Calculated band gaps across crystals that contain selenium

Using HSE06@PBE in GPAW, we calculated the band gaps of 8 crystals that contain selenium, and the results are listed below. The structures used here had been relaxed beforehand with a different method, r2SCAN+rVV10. Unlike the other columns, the mean atomic mass comes straight from the formula rather than from the calculations.

| crystal | structure | band gap (eV) | mean atomic mass (u) |
|---|---|---|---|
| PbSe | rock salt | 0.7 | 143.1 |
| WMo3Te6Se2 | P3m1 | 0.9 | 116.3 |
| Mo4Te5Se2S | Cm | 0.9 | 101.0 |
| Mo4Te7Se | Pm | 1.1 | 113.0 |
| MoTeSe | Cm | 1.1 | 100.8 |
| WMoTeSe3 | Cm | 1.3 | 107.4 |
| MoSe2 | P6_3/mmc | 1.3 | 84.6 |
| B2Se3 | R-3c | 1.8 | 51.7 |

On the whole, mean atomic mass and band gap pull in opposite directions here: where the mean atomic mass is higher, the band gap is usually smaller. Exceptions exist. For Mo4Te7Se, the mean atomic mass is 113.0 u and the band gap 1.1 eV, for Mo4Te5Se2S they are 101.0 u and 0.9 eV, so the mean atomic mass of Mo4Te7Se is higher while its band gap is larger. At the top end of the band gap range sits B2Se3 with 1.8 eV, and at the bottom end sits PbSe with 0.7 eV.